Results for crystals of four elements: mean nearest-neighbour distances

Calculations with PET-OMAD-S, run in UPET, provide the mean nearest-neighbour distances of the 13 crystals of four elements below. Unlike the other columns, the mean atomic mass follows directly from the formula, not from the calculations.

| crystal | structure | mean atomic mass (u) | mean nearest-neighbour distance (Å) |
|---|---|---|---|
| Li2HgSiSe4 | I-42m | 69.8 | 2.386 |
| Li2HfMoO6 | C2 | 38.4 | 1.959 |
| GaSbTeS2 | Imm2 | 76.6 | 2.446 |
| MgZn8CdSe10 | Pm | 72.5 | 2.451 |
| Al2InAsN2 | Imm2 | 45.3 | 2.049 |
| CsKIBr | P4mm | 94.7 | 3.430 |
| NaLiSb2Se4 | Pmm2 | 73.7 | 2.792 |
| AlB5As2N4 | Cm | 23.9 | 1.539 |
| Al2InBSb4 | P3m1 | 83.3 | 2.539 |
| SrZnGaPt | R3m | 104.5 | 2.692 |
| K2Cu2TeSe | P4mm | 68.6 | 2.814 |
| Al4Co2CuPt | P1 | 60.6 | 2.410 |
| ScHfNi4Si4 | Cmmm | 57.1 | 2.373 |

The mean nearest-neighbour distance ranges from 1.539 Å for AlB5As2N4 to 3.430 Å for CsKIBr. A larger mean nearest-neighbour distance generally goes along with a higher mean atomic mass in this table, although the trend is not strict. Compared with GaSbTeS2, K2Cu2TeSe has a larger mean nearest-neighbour distance (2.814 Å against 2.446 Å) and still a mean atomic mass that is lower (68.6 u against 76.6 u).